In this example, 16 point defects in crystals that contain nitrogen are compared. Their outward shift of the neighbours and maximum shift of a host atom were calculated with PET-OMAD-S, using UPET.

| crystal | crystal structure | defect | mean outward shift of neighbours (Å) | max. shift of a host atom (Å) |
|---|---|---|---|---|
| B3AsN2 | P3m1 | As vacancy, cell of 53 atoms | -0.357 | 0.57 |
| Al3InAsN3 | P3m1 | As vacancy, +3% biaxial strain in the (0001) plane, cell of 31 atoms | -0.100 | 0.49 |
| Ta2NbN3 | P-6 | Ta-on-Nb antisite, cell of 36 atoms | -0.012 | 0.01 |
| ZrNbN2 | Pmma | N vacancy (next to 2 Nb and 4 Zr), cell of 31 atoms | 0.017 | 0.06 |
| TaW2Mo2N5 | P-6m2 | Mo vacancy, cell of 39 atoms | 0.021 | 0.15 |
| ZrHf3Ti2N6 | P2/m | Zr-on-Hf antisite (site 1 of 2), cell of 24 atoms | 0.039 | 0.04 |
| Ti6CN5 | Cmmm | Ti vacancy (site 4 of 4), cell of 23 atoms | 0.044 | 0.10 |
| ZrHfTiN3 | Imm2 | N vacancy (site 1 of 3), cell of 29 atoms | 0.047 | 0.09 |
| HfTi2N3 | I4/mmm | Hf vacancy, cell of 29 atoms | 0.065 | 0.12 |
| CuRh2N2Cl2 | R3m | Cu-on-Rh antisite (site 2 of 2), cell of 28 atoms | 0.069 | 0.12 |
| TaNb3N4 | P-6m2 | Nb vacancy (site 1 of 2), cell of 31 atoms | 0.086 | 0.12 |
| V3Al3N8 | P-6 | Al-on-V antisite, cell of 28 atoms | 0.088 | 0.77 |
| TaN | WC type | Ta vacancy, cell of 35 atoms | 0.090 | 0.13 |
| Hf3CN2 | P-3m1 | Hf vacancy (next to 6 N), cell of 23 atoms | 0.106 | 0.11 |
| Al2PN | R-3m | P-on-Al antisite, cell of 28 atoms | 0.165 | 0.27 |
| ZrMoN2 | P-6m2 | Mo vacancy, cell of 31 atoms | 0.198 | 0.36 |

The outward shift of the neighbours does not follow the maximum shift of a host atom in any clear way for the crystals listed here. The outward shift of the neighbours ranges from -0.357 Å for the As vacancy in B3AsN2 to 0.198 Å for the Mo vacancy in ZrMoN2.